We calculated the band gap and volume per atom for 8 crystals of space group P4/nmm that contain arsenic with LDA in SIESTA. The results are given in the table. We obtained the mean atomic mass from the formula of each crystal, not from the calculations. Calculations with LDA usually underestimate volumes slightly, which leads to densities that are slightly too high.

```
crystal  band gap (eV)  volume per atom (Å³)  mean atomic mass (u)
KMgAs              1.3                 25.24                  46.1
NaMgAs             1.1                 22.02                  40.7
BaZnAsF            0.3                 20.04                  74.2
SrCdAsF            1.0                 19.46                  73.5
NaZnAs             0.6                 18.93                  54.4
ZnSbAsO            0.0                 16.54                  69.5
NaFeAs             0.0                 16.44                  51.3
TiVAs              0.0                 15.21                  57.9
```

Crystals with a larger volume per atom mostly had a larger band gap as well, though the tendency was not strict. For BaZnAsF compared with SrCdAsF, the tendency was reversed. The volume per atom was 20.04 Å³ against 19.46 Å³, while the band gap was 0.3 eV against 1.0 eV, so BaZnAsF had the larger volume per atom and still the smaller band gap.